Below are the defect formation energy, outward shift of the neighbours and maximum shift of a host atom of 11 point defects in crystals that contain aluminium, all calculated in VASP at the PBE level.

| crystal | crystal structure | defect | defect formation energy (eV) | mean outward shift of neighbours (Å) | max. shift of a host atom (Å) |
|---|---|---|---|---|---|
| Al4CuRh | I422 | Cu vacancy, cell of 23 atoms | 1.091 | −0.04 | 0.047 |
| Al3SbAs2 | P3m1 | Al-on-As antisite (site 4 of 4), cell of 36 atoms | 3.187 | 0.06 | 0.076 |
| AlGaO3 | Cm | Al-on-Ga antisite (6-fold site), cell of 30 atoms | −3.009 | −0.06 | 0.084 |
| Al2NiCu | P4/mmm | Al-on-Ni antisite, cell of 32 atoms | 2.462 | 0.11 | 0.112 |
| AlInSbAs | R3m | As-on-Sb antisite, cell of 28 atoms | −0.380 | −0.14 | 0.151 |
| Al2In3As3P2 | R3m | Al-on-In antisite (next to 4 As), cell of 30 atoms | −0.668 | −0.15 | 0.173 |
| AlPt3 | I4/mcm | Pt-on-Al antisite, cell of 32 atoms | 0.921 | 0.03 | 0.176 |
| GaAlN2 | P3m1 | Ga vacancy (site 1 of 2), cell of 31 atoms | 7.054 | 0.19 | 0.217 |
| Al5GaIn2N8 | P3m1 | Al vacancy (site 4 of 5), cell of 47 atoms | 8.119 | 0.35 | 0.386 |
| AlGa4As2P3 | Imm2 | P vacancy (next to 2 Al and 2 Ga), cell of 29 atoms | 3.717 | −0.16 | 0.416 |
| AlGaPN | P3m1 | N-on-Ga antisite, cell of 36 atoms | 4.948 | 0.31 | 0.525 |

Of all entries, the Al vacancy in Al5GaIn2N8 has the highest defect formation energy, at 8.119 eV, while the Al-on-Ga antisite in AlGaO3 has the lowest, at −3.009 eV. The defect formation energy mostly rises with the outward shift of the neighbours: a larger outward shift of the neighbours tends to come with a higher defect formation energy. Compare the Pt-on-Al antisite in AlPt3 and the P vacancy in AlGa4As2P3: the outward shift of the neighbours is 0.03 Å against −0.16 Å, so larger for the Pt-on-Al antisite in AlPt3, but the defect formation energy of the Pt-on-Al antisite in AlPt3, 0.921 eV, is lower than the 3.717 eV of the P vacancy in AlGa4As2P3. The 3 crystals that contain nitrogen average 6.707 eV in defect formation energy, the others 0.915 eV.

The energies given are those of neutral defects, taking atoms from or giving them to the pure elements.